Calculated band gap and density for crystals of space group P4_32_12

All 8 crystals of space group P4_32_12 in the table were run with PBEsol in VASP, and the columns give band gap and density.

```
crystal   band gap (eV)  density (g/cm³)
SeO2               2.58            4.383
CdP2               1.39            4.223
ZnP2               1.34            3.644
Na2Zn2O3           1.26            4.168
HgP2               1.12            6.418
Cu2S               0.63            6.224
Ba3Sn2             0.42            5.676
Sn                 0.00            6.627
```

The highest density in the table belongs to Sn at 6.627 g/cm³, and the lowest to ZnP2 at 3.644 g/cm³. Mostly, the crystals with a higher density show a smaller band gap. SeO2 goes against this: its density is higher than that of ZnP2 (4.383 g/cm³ against 3.644 g/cm³), yet its band gap is larger, 2.58 eV against 1.34 eV. With only one element changing down its group, ZnP2 3.644 g/cm³, CdP2 4.223 g/cm³, HgP2 6.418 g/cm³, the density rises each time.

Calculated at the PBEsol level, band gaps are typically smaller than measured.